This table holds calculated values of volume per atom and density for 12 crystals that contain germanium. The calculations used r2SCAN and were run in GPAW. The mean atomic mass is not a result of the calculations. It follows directly from the formula.

| crystal | structure | volume per atom (Å³) | density (g/cm³) | mean atomic mass (u) |
|---|---|---|---|---|
| Si6GeC5 | Pmm2 | 11.7 | 3.57 | 25.10 |
| Si5Ge4C5 | Cm | 13.7 | 4.24 | 35.07 |
| Co4Si3Ge | P2_1 | 11.8 | 6.90 | 49.08 |
| AlCoGe | P4/nmm | 14.6 | 5.99 | 52.85 |
| CoSiGe | half-Heusler | 13.6 | 6.52 | 53.22 |
| CaGe2 | R-3m | 24.0 | 4.28 | 61.78 |
| Ni3PtGe4 | Pmc2_1 | 14.1 | 9.77 | 82.71 |
| Ge8Te5Se3 | Cm | 26.1 | 5.78 | 91.00 |
| GeSn | Iba2 | 26.2 | 6.05 | 95.67 |
| LaRh2Ge2 | I4/mmm | 18.8 | 8.68 | 98.00 |
| Ge3Pb | P3m1 | 27.0 | 6.53 | 106.27 |
| Pt2Ge | P-62m | 15.5 | 16.53 | 154.26 |

No crystal in the table exceeds the volume per atom of Ge3Pb, and none falls below that of Si6GeC5. The table shows a tendency for the mean atomic mass to rise along with the volume per atom. Compare Ge8Te5Se3 and Pt2Ge: the volume per atom is 26.1 Å³ for Ge8Te5Se3 and 15.5 Å³ for Pt2Ge, while the mean atomic mass is 91.00 u and 154.26 u. Against the tendency, the mean atomic mass of Ge8Te5Se3 is lower. Crystals that contain silicon (4 in the table) reach a mean volume per atom of 12.7 Å³, compared with 20.8 Å³ for the rest.